The following table brings together 12 crystals that contain selenium, with volume per atom, transverse speed of sound and Poisson's ratio for each, as calculated with PBEsol in the program VASP 6.6.1.

```
crystal     structure  volume per atom (Å³)  transverse speed of sound (km/s)  Poisson's ratio
Sb4Te5Se         C2/m                30.622                              1.90           0.2398
SnPb2Se3        P-3m1                27.565                              2.00           0.2597
Pb3Se2S         P-3m1                27.460                              1.95           0.2654
In2TeSe        P4/mmm                27.015                              1.88           0.3033
MgPb3Se4        Pm-3m                26.835                              2.05           0.2634
Cd5HgSe3S3       P3m1                26.597                              1.68           0.3703
ZnHgSe2          P3m1                25.578                              1.66           0.3475
Sc2GaInSe6         R3                23.602                              2.06           0.3547
ZnWSe4           P2/c                21.881                              1.47           0.3801
TaCu3SeS3         R3m                20.517                              2.21           0.2446
Li2Cu2TeSe       P4mm                16.946                              1.91           0.3156
FeSeS        P2_12_12                14.511                              4.25           0.1954
```

ZnWSe4 has the lowest transverse speed of sound in the table (1.47 km/s), and FeSeS the highest (4.25 km/s). There is a general trend linking the two properties. Crystals whose transverse speed of sound is higher mostly have a Poisson's ratio that is lower. Not every crystal follows suit. Although Sc2GaInSe6 exceeds Sb4Te5Se in transverse speed of sound, with 2.06 km/s against 1.90 km/s, its Poisson's ratio of 0.3547 is higher than that of Sb4Te5Se, which is 0.2398.